## Crystals with the cubic perovskite structure that contain oxygen compared by Young's modulus, mean nearest-neighbour distance and elastic constant C12

Here we compare 8 crystals with the cubic perovskite structure that contain oxygen. We calculate their Young's modulus, mean nearest-neighbour distance and elastic constant C12 with PBEsol, using VASP 6.6.1.

\begin{tabular}{lrrr}
\hline
crystal & Young's modulus (GPa) & mean nearest-neighbour distance (Å) & C12 (GPa) \\
\hline
CsNbO3 & 291.63 & 2.219 & 94.48 \\
SrMnO3 & 287.32 & 2.052 & 115.85 \\
NaNbO3 & 274.26 & 2.134 & 73.37 \\
TaAgO3 & 241.90 & 2.141 & 105.15 \\
AlInO3 & 233.91 & 1.991 & 145.49 \\
YTiO3 & 173.30 & 2.080 & 117.35 \\
AgWO3 & 164.27 & 2.109 & 128.26 \\
PbBiO3 & 129.27 & 2.336 & 72.58 \\
\hline
\end{tabular}

Of all entries, PbBiO3 shows the largest mean nearest-neighbour distance (2.336 Å), while AlInO3 shows the smallest mean nearest-neighbour distance (1.991 Å). The elastic constant C12 and the mean nearest-neighbour distance mostly move in opposite directions in this table. The tendency fails for AgWO3 against SrMnO3: the elastic constant C12 of AgWO3 is higher (128.26 GPa versus 115.85 GPa), and still its mean nearest-neighbour distance is larger (2.109 Å versus 2.052 Å).